Crystals of space group P422, computed lattice parameter a and formation energy

Calculations with r2SCAN in the unnamed code were carried out for 13 crystals of space group P422. The table gives the resulting lattice parameter a and formation energy. The mean atomic mass listed in the table is not a calculated result. It follows directly from the chemical formula.

```
crystal,a (Å),mean atomic mass (u),formation energy (eV/atom)
TaWS8,5.53,62.1,-0.46
V2BiSbO8,5.54,46.7,-1.99
Ta8BC3,5.61,124.5,-0.29
Ta8B3C,5.73,124.3,-0.49
TaNbSe8,5.96,90.6,-0.58
TaWSe8,5.97,99.7,-0.37
Ta8Ni3Pt,6.25,151.6,-0.31
Ta8NiPt3,6.35,174.3,-0.42
In8Ni3Ag,6.47,100.2,-0.10
TaWTe8,6.61,138.6,-0.10
TaNbTe8,6.62,129.5,-0.32
In8NiAg3,6.76,108.4,-0.05
NiPtRh2Pb8,6.80,176.4,-0.07
```

The lattice parameter a ranges from 5.53 Å for TaWS8 to 6.80 Å for NiPtRh2Pb8. Crystals with a higher formation energy tend to have a larger lattice parameter a as well. Ta8BC3 and Ta8NiPt3 run against this tendency. Ta8BC3 has the higher formation energy of the two (-0.29 eV/atom against -0.42 eV/atom), yet its lattice parameter a is smaller (5.61 Å against 6.35 Å).